Using rSCAN in VASP, we calculated the densities of states near the Fermi level of 10 crystals that contain indium, and the results are listed below. The geometries come from an earlier relaxation with PBEsol. The column for mean atomic mass is taken from the formula of each crystal, not from the calculations.

\begin{tabular}{lrrr}
\hline
crystal & structure & mean atomic mass (u) & DOS within 0.2 eV of the Fermi level (states/eV per atom) \\
\hline
LaGaInPd & Cmmm & 107.5 & 0.608 \\
InNiAg & P3m1 & 93.8 & 0.464 \\
In2CuSn2 & I4/mmm & 106.1 & 0.406 \\
In4AuPd3 & P3m1 & 121.9 & 0.382 \\
In3Au2Bi & R3m & 157.9 & 0.368 \\
In2Pt & antifluorite & 141.6 & 0.356 \\
In3Au2Sn & R3m & 142.9 & 0.341 \\
In4Ag3Au & P3m1 & 122.5 & 0.295 \\
V2InAgO6 & P4/mmm & 42.1 & 0.288 \\
In2PN & R3m & 68.7 & 0.100 \\
\hline
\end{tabular}

For these crystals, density of states near the Fermi level and mean atomic mass do not follow each other in any clear way. At the top end of the density of states near the Fermi level range sits LaGaInPd with 0.608 states/eV per atom, and at the bottom end sits In2PN with 0.100 states/eV per atom.